**Computed maximum shift of a host atom, defect formation energy and outward shift of the neighbours for mercury vacancies**

In a series of MACE calculations with MACE-MPA-0, the maximum shift of a host atom, defect formation energy and outward shift of the neighbours were determined for 9 mercury vacancies, and the table summarizes the outcome.

```
crystal      crystal structure                                                               defect  max. shift of a host atom (Å)  defect formation energy (eV)  mean outward shift of neighbours (Å)
ZnHgSiSe4                  I-4                                         Hg vacancy, cell of 34 atoms                           0.42                          0.82                                −0.335
ZnHgS2                     R3m                           Hg vacancy (site 1 of 2), cell of 31 atoms                           0.41                          1.48                                −0.295
CdHgPI                    Pmm2                                         Hg vacancy, cell of 31 atoms                           0.33                          1.16                                −0.255
ZnCd2Hg3Te6               P3m1                           Hg vacancy (site 3 of 3), cell of 35 atoms                           0.27                          0.76                                −0.232
Hg6TeSe5                  P3m1                           Hg vacancy (site 5 of 6), cell of 35 atoms                           0.27                          1.27                                −0.153
MnHg                 CsCl type                                         Hg vacancy, cell of 31 atoms                           0.07                          1.53                                −0.063
Hg                      P6/mmm                          Hg vacancy (14-fold site), cell of 26 atoms                           0.20                          0.06                                −0.044
CaHg                      Cmmm  Hg vacancy, +1% biaxial strain in the (110) plane, cell of 31 atoms                           0.02                          1.24                                 0.010
HgSnCO                     R3m                                         Hg vacancy, cell of 63 atoms                           0.25                          1.14                                 0.228
```

At the upper end of the outward shift of the neighbours values stands the Hg vacancy in HgSnCO with 0.228 Å, and at the lower end stands the Hg vacancy in ZnHgSiSe4 with −0.335 Å. The maximum shift of a host atom and the outward shift of the neighbours broadly move in opposite directions, so that crystals whose maximum shift of a host atom is larger usually have a smaller outward shift of the neighbours. An exception to the trend appears when the Hg vacancy in HgSnCO is compared with the Hg vacancy in MnHg. The maximum shift of a host atom of the Hg vacancy in HgSnCO, 0.25 Å, is larger than that of the Hg vacancy in MnHg, 0.07 Å, and still its outward shift of the neighbours is larger, 0.228 Å against −0.063 Å. Averaged over the 3 crystals that contain zinc, the outward shift of the neighbours comes to −0.287 Å, compared with −0.046 Å for the others.

The defects carry no charge, and their energies assume that atoms are exchanged with the pure elements.